For 16 crystals that contain tin, the table gives the Debye temperature, bulk modulus, formation energy and volume per atom as calculated with PBEsol in CP2K.

```
crystal,elastic Debye temperature (K),bulk modulus (GPa),formation energy (eV/atom),volume per atom (Å³)
ZnSnN2 (P3m1),425.08,128.73,0.102,13.983
GeSn (Pmma),229.79,44.84,0.068,30.176
AuSn (R-3m),135.12,68.27,-0.093,23.182
TaCoSn (half-Heusler),355.17,172.94,-0.176,17.402
GeSnTeS (R3m),245.51,42.81,-0.298,26.079
SnPb4Te5 (I4/mmm),190.91,42.68,-0.368,34.152
Al3Ni4Sn (Im-3m),434.70,160.62,-0.398,12.890
SrAlSnH (P3m1),315.95,41.57,-0.453,22.353
SnPbSeS (R3m),240.96,55.12,-0.523,26.877
SrPtSn3 (I4mm),162.28,64.86,-0.581,26.853
Ti6AlSnC2 (Fm-3m),517.21,161.67,-0.643,14.651
Ca6SiSnN2 (Fm-3m),421.20,58.39,-0.785,22.454
SnSbClO2 (Cmcm),273.82,56.68,-1.250,18.426
WSnO5 (Cc),387.28,96.93,-1.833,12.181
Si2GeSnO8 (Immm),757.75,226.82,-2.061,9.534
SrSnO3 (cubic perovskite),526.38,135.31,-2.153,13.933
```

Of all entries, Si2GeSnO8 has the highest bulk modulus (226.82 GPa) and SrAlSnH the lowest bulk modulus (41.57 GPa). Where the bulk modulus is higher, the volume per atom is usually smaller. Compare TaCoSn and WSnO5: the bulk modulus of TaCoSn is higher (172.94 GPa against 96.93 GPa), but its volume per atom is larger (17.402 Å³ against 12.181 Å³).